None of the numbers below were measured. The minimum optical phonon frequency, density, minimum direct gap and maximum zone-centre phonon frequency without LO shift of these 8 crystals of two elements were calculated with PW91 in VASP.

```
crystal  structure  min. optical phonon at Γ (cm⁻¹)  density (g/cm³)  minimum direct gap (eV)  max. phonon at Γ, no LO shift (cm⁻¹)
CaCl2         Pnnm                               26            2.124                    5.372                                 239.2
Si7Ge        P-43m                              120            2.682                    0.422                                 485.5
Si3Ge         P3m1                               87            3.068                    0.617                                 479.4
SiGe3          R3m                               68            4.425                    0.180                                 381.0
GaN       wurtzite                              137            5.915                    1.727                                 656.2
ZrO2      P4_2/nmc                               79            5.920                    4.101                                 623.0
Cu2O         Pn-3m                               67            5.956                    0.490                                 613.7
SnO2        rutile                              109            6.628                    0.665                                 723.5
```

No crystal in the table exceeds the density of SnO2, at 6.628 g/cm³, and none falls below that of CaCl2, at 2.124 g/cm³. There is a clear tendency here for a higher density to come with a higher maximum zone-centre phonon frequency without LO shift. Not every crystal fits. SiGe3 has a density of 4.425 g/cm³ and Si7Ge one of 2.682 g/cm³, so the density of SiGe3 is higher. Yet the maximum zone-centre phonon frequency without LO shift of SiGe3 is lower: 381.0 cm⁻¹ against 485.5 cm⁻¹. Split the table in two. The 3 crystals that contain oxygen average 6.168 g/cm³ in density, the others 3.643 g/cm³.